The table below lists the minimum direct gap and electron affinity of 8 films with (110) faces, all calculated with PBEsol+D3 in SIESTA. These calculations start from structures that had already been relaxed with PBEsol.

```json
[
  {"crystal": "GaSb(110)", "crystal structure": "–", "film": "9 Å, Sb at the surface", "minimum direct gap (eV)": 1.053, "electron affinity (eV)": 3.85},
  {"crystal": "SiC(110)", "crystal structure": "zinc blende", "film": "6.2 Å, H-capped", "minimum direct gap (eV)": 2.378, "electron affinity (eV)": 2.80},
  {"crystal": "Ga2SbAs(110)", "crystal structure": "–", "film": "9 Å, As at the surface", "minimum direct gap (eV)": 0.804, "electron affinity (eV)": 3.98},
  {"crystal": "Ga2SbP(110)", "crystal structure": "–", "film": "9 Å, P at the surface", "minimum direct gap (eV)": 0.497, "electron affinity (eV)": 4.33},
  {"crystal": "Ga2BiSb(110)", "crystal structure": "–", "film": "9 Å, Bi at the surface", "minimum direct gap (eV)": 0.844, "electron affinity (eV)": 3.58},
  {"crystal": "NaLiAl2Se4(110)", "crystal structure": "C222_1", "film": "13.2 Å", "minimum direct gap (eV)": 2.472, "electron affinity (eV)": 2.83},
  {"crystal": "InAgS2(110)", "crystal structure": "I-42d", "film": "4.1 Å", "minimum direct gap (eV)": 2.310, "electron affinity (eV)": 3.91},
  {"crystal": "GaN(110)", "crystal structure": "zinc blende", "film": "7.9 Å", "minimum direct gap (eV)": 1.734, "electron affinity (eV)": 4.10}
]
```

As a rough rule in this table, the minimum direct gap is smaller for crystals whose electron affinity is larger, although not every pair follows it. One pair that goes against the trend is InAgS2(110) and Ga2BiSb(110). The electron affinity is 3.91 eV for InAgS2(110) and 3.58 eV for Ga2BiSb(110), while the minimum direct gap is 2.310 eV and 0.844 eV, so the minimum direct gap of InAgS2(110) is larger despite its larger electron affinity. For the 5 crystals that contain gallium, the mean electron affinity is 3.97 eV. The rest of the table averages 3.18 eV. The electron affinity is largest for Ga2SbP(110), at 4.33 eV, and smallest for SiC(110), at 2.80 eV. For GaSb(110) and InAgS2(110) the electron affinity is practically the same (3.85 eV and 3.91 eV), whereas the minimum direct gap comes out at 1.053 eV and 2.310 eV respectively.